None of the numbers in this table were measured. They are the distance to the site's neighbours, change in volume per atom and density of states near the Fermi level of 8 iron-doped crystals that contain aluminium, computed with PBE in VASP.

| crystal | crystal structure | defect | mean distance to neighbours (Å) | change in volume (%) | DOS within 0.4 eV of the Fermi level (states/eV per atom) |
|---|---|---|---|---|---|
| Li9Al4 | C2/m | Fe-doped, cell of 26 atoms | 2.92 | -0.780 | 0.395 |
| Al2CoMo | P4/mmm | Fe-doped, cell of 32 atoms | 2.75 | -0.879 | 0.627 |
| CrAl5 | P6_322 | Fe-doped, cell of 36 atoms | 2.74 | -0.304 | 0.329 |
| AlRh | CsCl type | Fe-doped, cell of 32 atoms | 2.54 | -0.843 | 0.261 |
| Al6Co5Ru | P4/mmm | Fe-doped, cell of 24 atoms | 2.47 | 0.086 | 0.450 |
| AlCo2Si2 | P-3m1 | Fe-doped, cell of 30 atoms | 2.37 | -0.231 | 0.374 |
| Al2Ga2AsN3 | P3m1 | Fe-doped, cell of 32 atoms | 2.07 | -0.938 | 0.170 |
| AlGaAsN | R3m | Fe-doped, cell of 28 atoms | 1.88 | -4.425 | 0.184 |

The density of states near the Fermi level ranges from 0.170 states/eV per atom for Fe-doped Al2Ga2AsN3 up to 0.627 states/eV per atom for Fe-doped Al2CoMo. Crystals with a larger distance to the site's neighbours tend to have a higher density of states near the Fermi level as well. Compare Fe-doped CrAl5 and Fe-doped Al6Co5Ru: the distance to the site's neighbours is larger for Fe-doped CrAl5 (2.74 Å, against 2.47 Å), while the density of states near the Fermi level is lower (0.329 states/eV per atom, against 0.450 states/eV per atom). The 3 crystals that contain cobalt have a mean density of states near the Fermi level of 0.484 states/eV per atom, while the rest average 0.268 states/eV per atom. The crystals Fe-doped Al2CoMo and Fe-doped CrAl5 have nearly the same distance to the site's neighbours, 2.75 Å and 2.74 Å, yet their density of states near the Fermi level differs clearly: 0.627 states/eV per atom against 0.329 states/eV per atom.